Table: mean nearest-neighbour distance and minimum direct gap for films with (001) faces

This table holds the mean nearest-neighbour distance and minimum direct gap for 12 films with (001) faces. None of it is measured: the numbers were computed with r2SCAN, using VASP 6.6.1.

\begin{tabular}{lrrrr}
\hline
crystal & crystal structure & film & mean nearest-neighbour distance (Å) & minimum direct gap (eV) \\
\hline
RhAsTe(001) & P2\_13 & 12.3 Å & 2.496 & 0.294 \\
YSc4N5(001) & I4/m & 9.1 Å & 2.215 & 0.549 \\
PbTe(001) & rock salt & 12.9 Å & 3.064 & 1.421 \\
TaNO(001) & P2\_1/c & 10.3 Å & 1.967 & 2.211 \\
Sb2O3(001) & Pccn & 10.8 Å & 1.997 & 2.257 \\
InCl(001) & Cmcm & 6.7 Å & 2.779 & 2.411 \\
MgZnO2(001) & – & 8 Å, Zn at the surface & 2.098 & 3.255 \\
Al2O3(001) & C2/m & 10.9 Å & 1.760 & 3.580 \\
KTcO4(001) & I4\_1/a & 9.4 Å & 1.888 & 3.798 \\
SiO2(001) & P4\_12\_12 & 8.9 Å & 1.583 & 4.351 \\
BeO(001) & P4\_2/mnm & 13.4 Å & 1.589 & 6.238 \\
MgF2(001) & Pa-3 & 4.9 Å & 1.913 & 6.753 \\
\hline
\end{tabular}

Where the minimum direct gap is larger, the mean nearest-neighbour distance is usually smaller. For PbTe(001) and RhAsTe(001) the rule breaks down. The minimum direct gap is 1.421 eV for PbTe(001) and 0.294 eV for RhAsTe(001), while the mean nearest-neighbour distance is 3.064 Å for PbTe(001) and 2.496 Å for RhAsTe(001), so the mean nearest-neighbour distance of PbTe(001) is larger.

A further exception comes from comparing InCl(001) with YSc4N5(001). For minimum direct gap, InCl(001) reaches 2.411 eV and YSc4N5(001) reaches 0.549 eV, so the minimum direct gap of InCl(001) is larger. Even so, the mean nearest-neighbour distance of InCl(001) (2.779 Å) is larger than that of YSc4N5(001) (2.215 Å). Of all the entries, MgF2(001) has the largest minimum direct gap, at 6.753 eV, and RhAsTe(001) has the smallest, at 0.294 eV.